**Crystals that contain hydrogen compared by band gaps**

None of the values in this table are measured. The band gaps of these 9 crystals that contain hydrogen come from G0W0@r2SCAN calculations carried out in VASP 6.6.1. The crystal structures were relaxed beforehand with a different method, PBEsol. Unlike the other columns, the mean atomic mass needs no calculation, since the formula alone fixes it.

| crystal | structure | mean atomic mass (u) | band gap (eV) |
|---|---|---|---|
| Na2BH4ClO4 | P4/nmm | 13.36 | 8.0 |
| Na2AlH4ClO4 | P4/nmm | 14.70 | 7.8 |
| Na2GaH4ClO4 | P4/nmm | 18.27 | 7.3 |
| Na2ScH4ClO4 | P4/nmm | 16.20 | 7.2 |
| Na2InH4ClO4 | P4/nmm | 22.02 | 6.2 |
| LiHS | Pmc2_1 | 13.34 | 6.1 |
| KHS | Pmc2_1 | 24.06 | 5.8 |
| NaHS | Pmc2_1 | 18.69 | 5.8 |
| AgHS | Pmc2_1 | 46.98 | 2.2 |

In most cases, going to a crystal with a higher mean atomic mass brings a smaller band gap. A counterexample is Na2GaH4ClO4, which has a higher mean atomic mass than LiHS (18.27 u against 13.34 u) and still a band gap that is larger (7.3 eV against 6.1 eV).

Consider Na2BH4ClO4 8.0 eV, Na2AlH4ClO4 7.8 eV, Na2GaH4ClO4 7.3 eV, Na2InH4ClO4 6.2 eV. One element is replaced by the next one down its group each time, and each time the band gap goes down. The mean band gap is 7.0 eV for the 6 crystals that contain sodium and 4.7 eV for all the others. The band gap runs from 2.2 eV for AgHS up to 8.0 eV for Na2BH4ClO4.